Table of crystals that contain oxygen with volume per atom, transverse speed of sound and density

11 crystals that contain oxygen, each with its volume per atom, transverse speed of sound and density. The numbers come from my optB88-vdW calculations in VASP 6.6.1.

```
crystal                    volume per atom (Å³)  transverse speed of sound (km/s)  density (g/cm³)
Ba3PbO (Pm-3m)                            33.40                               2.1             6.32
Sr3PbO (Pm-3m)                            27.50                               2.5             5.87
Ca3PbO (Pm-3m)                            22.55                               3.1             5.06
BaZrO3 (cubic perovskite)                 15.07                               4.0             6.10
SnO2 (rutile)                             12.48                               3.6             6.69
SrTiO3 (cubic perovskite)                 12.09                               4.8             5.04
SrCaTi2O6 (Fm-3m)                         11.85                               5.0             4.48
CaTiO3 (cubic perovskite)                 11.59                               5.3             3.89
GeCO4 (I-4)                               11.13                               3.1             3.69
GeO2 (rutile)                              9.82                               4.5             5.90
Li2O (antifluorite)                        8.22                               5.9             2.01
```

Of all entries, Li2O has the highest transverse speed of sound (5.9 km/s) and Ba3PbO the lowest (2.1 km/s). Where the volume per atom is larger, the transverse speed of sound is mostly lower. SrTiO3 and GeCO4 go against this. SrTiO3 has the larger volume per atom (12.09 Å³ against 11.13 Å³), yet its transverse speed of sound is higher: 4.8 km/s against 3.1 km/s. The transverse speed of sound decreases steadily along Ca3PbO 3.1 km/s, Sr3PbO 2.5 km/s, Ba3PbO 2.1 km/s, where only one element changes, down its group. Crystals that contain lead (3 of them) show a mean transverse speed of sound of 2.6 km/s. The others show 4.5 km/s.